Here are 12 crystals of three elements with their volume per atom and density, all calculated with MACE-MPA-0 in MACE.

```
crystal    structure  volume per atom (Å³)  density (g/cm³)
Hf5TiN6         C2/m                  11.4            12.46
YCo3B2        P6/mmm                  10.8             7.34
Ta2GaAg5       P-4m2                  17.2            11.71
Pb5Te2Se3       C2/m                  32.3             7.86
ZrSi7C8         P3m1                  11.2             3.55
In3Cu4Sn        Pmm2                  18.3             8.12
LaAlO3         P-3m1                  12.7             5.59
ZrSi2N4           Cc                  11.0             4.37
Ag5Pd4Sn3       P3m1                  18.0            10.15
Ta3SbO10        P4mm                  19.0             5.16
Al3BP4         P-43m                  18.5             2.42
CsAgF3        I4/mcm                  18.6             5.32
```

Here the density and the volume per atom seem unrelated, at least in any way the table makes clear. I use density equals mean atomic mass over volume per atom, with the mass in u, the volume in Å³ and a factor of 1.6605 to reach g/cm³. The density is highest for Hf5TiN6, at 12.46 g/cm³, and lowest for Al3BP4, at 2.42 g/cm³.